The table holds 9 crystals that contain sulfur with their mean nearest-neighbour distance and density, all calculated with r2SCAN using VASP.

```
crystal            mean nearest-neighbour distance (Å)  density (g/cm³)
BeS (P4_2/mnm)                                    2.09              2.3
Li6ZnS4 (P6_3mc)                                  2.37              2.2
Sr2CuS2O (Immm)                                   2.37              4.3
Na2SrSnS4 (I-42m)                                 2.57              3.1
Rb2S3 (Cmc2_1)                                    2.57              2.9
BaNbS3 (P6_3/mmc)                                 2.68              4.6
PbS (zinc blende)                                 2.86              5.5
MgPb3S4 (Pm-3m)                                   2.92              6.5
Sn4TeS3 (R-3m)                                    2.95              5.5
```

I get the smallest mean nearest-neighbour distance for BeS (2.09 Å) and the largest mean nearest-neighbour distance for Sn4TeS3 (2.95 Å). Where the density is higher, the mean nearest-neighbour distance is usually larger too. The rule is not strict. One exception is Sr2CuS2O: its density is higher than that of Rb2S3 (4.3 g/cm³ against 2.9 g/cm³), yet its mean nearest-neighbour distance is smaller (2.37 Å against 2.57 Å).